Computed values of mean nearest-neighbour distance, maximum zone-centre phonon frequency without LO shift and minimum optical phonon frequency across crystals with the half-Heusler structure

The following table contains 10 crystals with the half-Heusler structure. For each, the mean nearest-neighbour distance, maximum zone-centre phonon frequency without LO shift and minimum optical phonon frequency were computed with PET-OMat-S in UPET 0.3.1.

| crystal | mean nearest-neighbour distance (Å) | max. phonon at Γ, no LO shift (cm⁻¹) | min. optical phonon at Γ (cm⁻¹) |
|---|---|---|---|
| ZnHgAs | 2.83 | 79.7 | 40 |
| InCuSn | 2.78 | 133.1 | 113 |
| AlInPt | 2.70 | 199.5 | 154 |
| ZrPtGe | 2.69 | 200.6 | 167 |
| MnNiSb | 2.56 | 224.8 | 177 |
| PdWSi | 2.56 | 214.5 | 160 |
| VMoSi | 2.55 | 254.7 | 161 |
| VPtSi | 2.52 | 277.9 | 232 |
| MgAgN | 2.39 | 223.1 | 126 |
| CoSiC | 2.17 | 366.0 | −215 |

Crystals with a higher maximum zone-centre phonon frequency without LO shift tend to have a smaller mean nearest-neighbour distance, although the relation is not strict. The tendency does not hold for VMoSi and MgAgN: with 254.7 cm⁻¹ the maximum zone-centre phonon frequency without LO shift of VMoSi is higher than the 223.1 cm⁻¹ of MgAgN, while the mean nearest-neighbour distance of VMoSi, 2.55 Å, is larger than that of MgAgN, 2.39 Å. The largest mean nearest-neighbour distance in the table belongs to ZnHgAs (2.83 Å), the smallest to CoSiC (2.17 Å). Negative entries in the phonon frequency table represent imaginary frequencies. Their presence means the structure is not stable in the form considered.